## Results for crystals of space group I4mm that contain gallium: product of resistivity and mean free path and lattice parameter c

Below are the product of resistivity and mean free path and lattice parameter c of 8 crystals of space group I4mm that contain gallium. All values were calculated with r2SCAN in the unnamed plane-wave code.

```json
[
  {"crystal": "MgGa3Pt", "resistivity × mean free path (×10⁻¹⁶ Ω m²)": 12.087, "c (Å)": 12.079},
  {"crystal": "SrZn3Ga", "resistivity × mean free path (×10⁻¹⁶ Ω m²)": 12.108, "c (Å)": 10.618},
  {"crystal": "BaZn3Ga", "resistivity × mean free path (×10⁻¹⁶ Ω m²)": 14.458, "c (Å)": 10.690},
  {"crystal": "SrGa3Pt", "resistivity × mean free path (×10⁻¹⁶ Ω m²)": 12.758, "c (Å)": 10.630},
  {"crystal": "BaGa3Cu", "resistivity × mean free path (×10⁻¹⁶ Ω m²)": 13.211, "c (Å)": 10.905},
  {"crystal": "LaGa3Rh", "resistivity × mean free path (×10⁻¹⁶ Ω m²)": 11.990, "c (Å)": 10.534},
  {"crystal": "CaZn3Ga", "resistivity × mean free path (×10⁻¹⁶ Ω m²)": 10.212, "c (Å)": 10.660},
  {"crystal": "LaGa3Pt", "resistivity × mean free path (×10⁻¹⁶ Ω m²)": 14.974, "c (Å)": 10.533}
]
```

The smallest lattice parameter c in the table belonged to LaGa3Pt (10.533 Å), the largest to MgGa3Pt (12.079 Å). No clear relation between product of resistivity and mean free path and lattice parameter c showed up in this table. The series CaZn3Ga 10.660 Å, SrZn3Ga 10.618 Å, BaZn3Ga 10.690 Å differed in one element only, taken down a group, but the lattice parameter c showed no steady trend.